The table below lists defect formation energy and maximum shift of a host atom for 16 point defects in crystals that contain lead, all calculated with MACE-MPA-0 in MACE 0.3.16.

| crystal | crystal structure | defect | defect formation energy (eV) | max. shift of a host atom (Å) |
|---|---|---|---|---|
| PbSb2O6 | P-31m | Pb interstitial, cell of 28 atoms | 2.60 | 1.84 |
| ZnPb | CsCl type | Zn-on-Pb antisite, cell of 32 atoms | -0.32 | 0.98 |
| BaNb2PbO6 | P4/mmm | Nb interstitial, cell of 31 atoms | 3.42 | 0.87 |
| BaPbO3 | Imma | O vacancy (4-fold site), cell of 29 atoms | 1.38 | 0.45 |
| NbPbO3 | cubic perovskite | Nb vacancy, cell of 39 atoms | 0.77 | 0.45 |
| Ba2TiPbO6 | P4mm | O vacancy (6-fold site), cell of 39 atoms | 2.07 | 0.31 |
| Li7Pb2 | Cmmm | Li vacancy (site 1 of 6), cell of 35 atoms | 0.29 | 0.30 |
| PbS | rock salt | Li interstitial, cell of 33 atoms | -0.68 | 0.29 |
| Pb2SeS | R-3m | Se vacancy, cell of 27 atoms | 1.96 | 0.25 |
| SnPb2TeS2 | P3m1 | S-on-Sn antisite, cell of 24 atoms | 1.90 | 0.21 |
| CaRuPb2O6 | R-3 | Pb vacancy, cell of 29 atoms | 2.92 | 0.20 |
| GePbC2 | P3m1 | Pb vacancy (site 1 of 2), cell of 31 atoms | 2.87 | 0.20 |
| Ba3Sn2PbO9 | P-3m1 | Sn vacancy, cell of 29 atoms | 9.66 | 0.20 |
| SnPbTe2 | C2/m | Pb vacancy, cell of 31 atoms | 0.91 | 0.18 |
| SiPbC2 | P3m1 | Li interstitial, cell of 37 atoms | 0.11 | 0.11 |
| PbTe | rock salt | Pb-on-Te antisite, cell of 32 atoms | 2.67 | 0.01 |

Maximum shift of a host atom and defect formation energy look unrelated in this set, at least as far as we can tell from the table. The maximum shift of a host atom runs from 0.01 Å for the Pb-on-Te antisite in PbTe up to 1.84 Å for the Pb interstitial in PbSb2O6.

The defect energies listed are for neutral defects, with the pure elements as the source and sink of atoms.